### Computed elastic constant C44, Debye temperature and formation energy for a set of crystals that contain strontium

Listed below are 13 crystals that contain strontium together with their elastic constant C44, Debye temperature and formation energy. Each value comes from a calculation with r2SCAN in VASP 6.6.1.

| crystal | C44 (GPa) | elastic Debye temperature (K) | formation energy (eV/atom) |
|---|---|---|---|
| SrSi2 (P4_132) | 50 | 371.9 | -0.42 |
| SrPb2 (CdI2 type) | 22 | 143.2 | -0.53 |
| SrAlGeH (P3m1) | 42 | 401.3 | -0.62 |
| SrNi2O6 (P-31m) | 44 | 421.6 | -1.19 |
| Sr3PbO (Pm-3m) | 41 | 278.9 | -1.66 |
| SrAgO2 (P4/mmm) | 28 | 391.9 | -1.70 |
| SrCuO2 (P4/mmm) | 55 | 496.0 | -1.95 |
| SrGe2PbO6 (Fm-3m) | 159 | 590.8 | -2.00 |
| SrTe (rock salt) | 16 | 214.0 | -2.04 |
| Sr3AsBr3 (Pm-3m) | 14 | 232.9 | -2.19 |
| SrGeO3 (cubic perovskite) | 161 | 687.5 | -2.48 |
| SrSiO3 (cubic perovskite) | 239 | 835.5 | -3.02 |
| BaSrNb2O6 (Fm-3m) | 77 | 538.7 | -3.16 |

At the upper end of the elastic constant C44 values is SrSiO3, with 239 GPa. At the lower end is Sr3AsBr3, with 14 GPa. The Debye temperature and the elastic constant C44 mostly move in the same direction. A crystal with a higher Debye temperature usually also has a higher elastic constant C44. Comparing SrAlGeH with SrSi2 shows an exception. The Debye temperature of SrAlGeH is higher (401.3 K against 371.9 K), while its elastic constant C44 is lower (42 GPa against 50 GPa). Splitting the table by whether the crystals contain oxygen gives 8 crystals with a mean elastic constant C44 of 100 GPa, and a mean of 29 GPa for the rest.